We ran PBE+D3 calculations in CP2K 2026.2 for 10 crystals of three elements. The table shows the resulting effective electron mass and minimum direct gap. We did not relax the structures again here. They had already been relaxed with PBE.

| crystal | structure | electron mass (mₑ) | minimum direct gap (eV) |
|---|---|---|---|
| KAu2Br3 | Cmcm | 0.83 | 2.423 |
| Na3AuBr4 | I4/mmm | 0.39 | 1.953 |
| Sr3PbF8 | Cmmm | 0.95 | 5.261 |
| Si7SnC8 | R3m | 0.44 | 2.208 |
| RbAu2Br3 | Cmcm | 0.44 | 1.365 |
| GaB4P5 | Cm | 0.30 | 0.627 |
| BaSeS | Cc | 0.30 | 1.056 |
| Sn4Se5S3 | Cm | 0.33 | 0.418 |
| KAu3S2 | C2/m | 0.38 | 1.334 |
| Sn4SeS7 | R3m | 0.43 | 0.965 |

Among the entries, 4 contain sulfur. Their effective electron mass averages 0.36 mₑ, while the other crystals average 0.56 mₑ. The minimum direct gap tends to follow the effective electron mass. Higher values of one mostly come with higher values of the other. Sn4SeS7 and KAu3S2 go against this tendency. Sn4SeS7 has the larger effective electron mass (0.43 mₑ against 0.38 mₑ), but its minimum direct gap is smaller (0.965 eV against 1.334 eV).